## Change in volume per atom and distance to the site's neighbours across point defects in crystals that contain indium

For 10 point defects in crystals that contain indium I calculated the change in volume per atom and distance to the site's neighbours with PET-OMAD-S, using UPET 0.3.1, and collected the results in the table below.

```
crystal     crystal structure                      defect  change in volume (%)  mean distance to neighbours (Å)
InCuSe2                   R3m                     7.14% I                   2.0                            2.974
InAu3                    Pmmn                      25% Cd                  -0.6                            2.927
In4CuAg                  I422  Cd-doped, cell of 24 atoms                   1.6                            2.904
In2Pt            antifluorite  Pb-doped, cell of 24 atoms                   0.9                            2.805
In2SbP                    R3m                      25% Cd                  -2.0                            2.722
AlGa2InAs4               P3m1                      25% Sn                   3.6                            2.657
In7P5N2                    Cm                      20% Ge                   1.7                            2.639
Ga4In2AsP5                 Pm                      20% Ge                   2.1                            2.485
In3As2P                  Imm2                    6.67% Ge                  -1.3                            2.432
LiInO2               I4_1/amd                      25% Mg                   1.3                            2.129
```

The largest distance to the site's neighbours in the table belongs to InCuSe2 with 7.14% I (2.974 Å). The smallest belongs to LiInO2 with 25% Mg (2.129 Å). In this table I can't see any clear relation between distance to the site's neighbours and change in volume per atom.